# Table of volume per atom, transverse speed of sound and elastic constant C44 for crystals that contain manganese

For 11 crystals that contain manganese, we report the volume per atom, transverse speed of sound and elastic constant C44 as obtained from calculations with PBEsol, run in the unnamed plane-wave code.

<table>
<tr><th>crystal</th><th>volume per atom (Å³)</th><th>transverse speed of sound (km/s)</th><th>C44 (GPa)</th></tr>
<tr><td>SrMnWO6 (P312)</td><td>13.1</td><td>2.817</td><td>40</td></tr>
<tr><td>MnNiF6 (R-3)</td><td>11.5</td><td>3.083</td><td>58</td></tr>
<tr><td>K6MnCl8 (Fm-3m)</td><td>31.0</td><td>2.180</td><td>7</td></tr>
<tr><td>ZrMn2 (cubic Laves)</td><td>13.8</td><td>2.455</td><td>46</td></tr>
<tr><td>Mn4N (Pm-3m)</td><td>10.0</td><td>4.521</td><td>142</td></tr>
<tr><td>Mn2Sb2O7 (Fd-3m)</td><td>11.2</td><td>3.725</td><td>86</td></tr>
<tr><td>MnAl3 (Cu3Au type)</td><td>13.9</td><td>4.134</td><td>81</td></tr>
<tr><td>Na6MnCl8 (Fm-3m)</td><td>23.1</td><td>2.394</td><td>11</td></tr>
<tr><td>KNaMnCl6 (P312)</td><td>27.9</td><td>1.439</td><td>6</td></tr>
<tr><td>LuMnRh2 (Heusler)</td><td>15.7</td><td>2.220</td><td>61</td></tr>
<tr><td>VMn2Sn (Heusler)</td><td>13.1</td><td>3.268</td><td>109</td></tr>
</table>

Across the table, crystals with a higher transverse speed of sound tend to have a smaller volume per atom, although the trend is not strict. One departure from this trend is MnAl3: its transverse speed of sound of 4.134 km/s is higher than that of MnNiF6 (3.083 km/s), yet its volume per atom, 13.9 Å³, is larger than the 11.5 Å³ of MnNiF6.

The volume per atom is largest for K6MnCl8, with 31.0 Å³, and smallest for Mn4N, with 10.0 Å³. Taken together, the 3 crystals in the table that contain chlorine reach a mean volume per atom of 27.3 Å³, while the others average 12.8 Å³.